Here we compare 11 films with (110) faces by their band gap and electron affinity. Every value comes from an HSEsol calculation in VASP 6.6.1. A prior relaxation with PBE fixes the crystal structures used here.

| crystal | crystal structure | film | band gap (eV) | electron affinity (eV) |
|---|---|---|---|---|
| Ge6Sb2N4O3(110) | – | 9 Å, Sb at the surface | 0.9 | 4.5 |
| InSb(110) | zinc blende | 14.1 Å | 0.9 | 4.1 |
| InP(110) | zinc blende | 6.3 Å | 1.3 | 4.4 |
| NaAgO(110) | half-Heusler | 6.0 Å | 1.4 | 3.2 |
| InCuSe2(110) | I-42d | 8.3 Å | 1.4 | 4.4 |
| SiGe(110) | zinc blende | 11.9 Å, H-capped | 1.6 | 3.4 |
| Ge5Sn(110) | C2/m | 7.9 Å, H-capped | 1.9 | 3.3 |
| ScAlN2(110) | P4/mmm | 4.3 Å | 2.1 | 2.2 |
| ZnTe(110) | zinc blende | 6.6 Å | 2.4 | 3.5 |
| MgO(110) | rock salt | 4.5 Å | 2.6 | 2.9 |
| NaLaO2(110) | I4_1/amd | 8.5 Å | 2.9 | 1.5 |

Between NaLaO2(110), at 1.5 eV, and Ge6Sb2N4O3(110), at 4.5 eV, lie the electron affinities of all the other crystals. Sort the crystals by electron affinity, and their band gaps mostly run the other way. With an electron affinity of 3.5 eV, ZnTe(110) outranks NaAgO(110) at 3.2 eV. Its band gap, however, comes out larger: 2.4 eV for ZnTe(110) against 1.4 eV for NaAgO(110).